We calculated the mean nearest-neighbour distance, surface energy, work function and density of states near the Fermi level of 9 films with (11-20) faces. The method was PBEsol, and the runs were done in Quantum ESPRESSO 7.5.

```
crystal,crystal structure,film,mean nearest-neighbour distance (Å),surface energy (J/m²),work function (eV),DOS within 0.2 eV of the Fermi level (states/eV per atom)
TiNbC(11-20),P3m1,4.6 Å,2.037,2.98,3.52,0.679
WMoN(11-20),R3m,7.2 Å,2.041,3.20,4.30,0.802
Si2GeC(11-20),R3m,6.8 Å,2.053,0.66,4.61,0.195
Si6SnC(11-20),R3m,7.5 Å,2.116,0.89,4.52,0.211
ZrHf2CN(11-20),R3m,9.7 Å,2.149,2.78,3.46,0.689
Al5NiCuPt2(11-20),P3m1,6.1 Å,2.425,1.47,4.65,0.520
TaP(11-20),WC type,13.1 Å,2.489,2.87,4.22,0.419
SiGe2Pb(11-20),P3m1,6.2 Å,2.506,0.56,4.52,0.321
GaInBiSb(11-20),R3m,6.8 Å,2.739,0.40,4.43,0.118
```

Put the surface energy next to the density of states near the Fermi level. Where the surface energy is higher, the density of states near the Fermi level is mostly higher as well. Compare TiNbC(11-20) with ZrHf2CN(11-20). The surface energy is 2.98 J/m² for TiNbC(11-20) and 2.78 J/m² for ZrHf2CN(11-20). The density of states near the Fermi level is 0.679 states/eV per atom for TiNbC(11-20) and 0.689 states/eV per atom for ZrHf2CN(11-20). So here the trend breaks, since the density of states near the Fermi level of TiNbC(11-20) is lower. WMoN(11-20) has the highest surface energy here, 3.20 J/m². GaInBiSb(11-20) has the lowest, 0.40 J/m². Look at the 3 crystals that contain silicon. On average their surface energy is 0.70 J/m². For the rest it is 2.28 J/m².